# Survey of basal-plane phonon-limited resistivity at 300 K, basal-plane Drude plasma energy and density across crystals that contain platinum

This section reports calculated basal-plane phonon-limited resistivity at 300 K, basal-plane Drude plasma energy and density for 10 crystals that contain platinum. All values come from PBEsol calculations carried out in the unnamed plane-wave code.

```
crystal,basal-plane phonon-limited resistivity at 300 K (μΩ cm),basal-plane Drude plasma energy (eV),density (g/cm³)
PtRhIr2 (I4/mmm),7.09,8.7,20.04
CuPt (WC type),3.52,7.6,15.97
Ag2Pt (CdI2 type),2.95,7.5,14.33
Al3Ni2Pt (P4/mmm),10.74,6.7,8.64
AgPt5 (P4/mmm),12.22,6.7,19.65
AuPt2 (I4/mmm),9.97,6.6,20.75
PtTe (NiAs type),27.85,6.5,12.52
Al2CuPt (P3m1),9.21,6.1,9.04
AgPt3 (I4/mmm),15.62,5.6,18.79
AlCuPt2 (P4/mmm),12.37,3.7,14.66
```

Of the crystals listed, AuPt2 has the highest density, at 20.75 g/cm³, and Al3Ni2Pt the lowest density, at 8.64 g/cm³. The density and the basal-plane Drude plasma energy do not appear to be related in any consistent way here. If the table is divided according to whether the crystals contain aluminium, the 3 that do have a mean density of 10.78 g/cm³ and the rest 17.44 g/cm³.